## Calculated distance to the site's neighbours and change in volume per atom for point defects in crystals that contain indium

We calculated the distance to the site's neighbours and change in volume per atom of 14 point defects in crystals that contain indium with PET-OMat-S, using UPET. The table collects the results.

```
crystal,crystal structure,defect,mean distance to neighbours (Å),change in volume (%)
Mg2In,P-62m,8.33% Au,3.141,-2.2
GaIn3O6,R3,"Si-doped, cell of 40 atoms",1.883,-1.9
AlGaIn2N4,Cm,25% Si,1.803,-1.4
In6As3P2N,P3m1,16.7% Ge,2.710,0.0
Sc3InN,Pm-3m,"Pb-doped, cell of 35 atoms",3.178,0.1
LaIn3,Cu3Au type,16.7% Sb,3.395,0.3
InN,wurtzite,5.56% C,2.171,0.4
Ga3InN4,R3m,6.25% C,2.067,0.6
InAs,zinc blende,"Ca-doped, cell of 32 atoms",2.831,1.2
AlInS3,R-3,"Hg-doped, cell of 30 atoms",2.782,2.9
InAlN2,Cm,16.7% Cd,2.256,3.9
Al2GaIn3P6,P3m1,16.7% Sn,2.883,4.8
Mg2InSn,Cmmm,25% Pb,3.314,8.2
VInC2,R3m,25% P,2.404,13.5
```

In this table the distance to the site's neighbours and the change in volume per atom show no clear relation. The change in volume per atom ranges from −2.2 % for Mg2In with 8.33% Au up to 13.5 % for VInC2 with 25% P.